Results for films with (010) faces: minimum direct gap, ionisation energy and electron affinity

Below are minimum direct gap, ionisation energy and electron affinity for 14 films with (010) faces. All numbers come from our own PBEsol+D3(BJ) calculations in GPAW 26.7.0. The structures come from an earlier relaxation with PBEsol, a different method from the one used here.

\begin{tabular}{lrrrrr}
\hline
crystal & crystal structure & film & minimum direct gap (eV) & ionisation energy (eV) & electron affinity (eV) \\
\hline
AlGa2SbAs2(010) & Imm2 & 10.3 Å & 0.852 & 4.780 & 4.31 \\
SiO2(010) & Cc & 8.7 Å & 1.844 & 6.248 & 4.40 \\
Ca2BrF3(010) & – & 7 Å, Br at the surface & 5.189 & 7.500 & 2.35 \\
Li5BrCl4(010) & Immm & 7.7 Å & 5.043 & 5.978 & 0.93 \\
CsPbBr3(010) & Pnma & 9.1 Å & 3.149 & 5.902 & 2.75 \\
Al2GaAsP2(010) & Imm2 & 11.7 Å & 1.539 & 5.333 & 4.37 \\
NaLiH4N2(010) & Fdd2 & 6.3 Å & 2.257 & 3.885 & 1.63 \\
Ga2InAsP2(010) & Imm2 & 4.0 Å & 1.200 & 4.969 & 3.77 \\
Ga3SbAs2(010) & Imm2 & 12.3 Å & 0.740 & 4.506 & 3.94 \\
Zn3HgS4(010) & Cm & 5.8 Å & 2.166 & 6.106 & 3.94 \\
In3SbAsP(010) & Imm2 & 4.4 Å & 1.037 & 4.722 & 3.68 \\
CaF2(010) & – & 7 Å, F at the surface & 6.670 & 7.858 & 1.21 \\
ZnCd2SeS2(010) & Imm2 & 18.2 Å & 1.325 & 5.779 & 4.45 \\
Ca2ClF3(010) & – & 7 Å, Cl at the surface & 6.032 & 8.025 & 2.02 \\
\hline
\end{tabular}

Among these crystals, CaF2(010) shows the largest minimum direct gap (6.670 eV), while Ga3SbAs2(010) shows the smallest (0.740 eV). We see a general tendency for a higher ionisation energy to go with a larger minimum direct gap. Ga2InAsP2(010) and NaLiH4N2(010) do not fit the tendency. With the higher ionisation energy (4.969 eV against 3.885 eV), Ga2InAsP2(010) still has the smaller minimum direct gap (1.200 eV against 2.257 eV). Among these crystals, 3 contain calcium. Their minimum direct gap averages 5.964 eV, while the rest average 1.923 eV.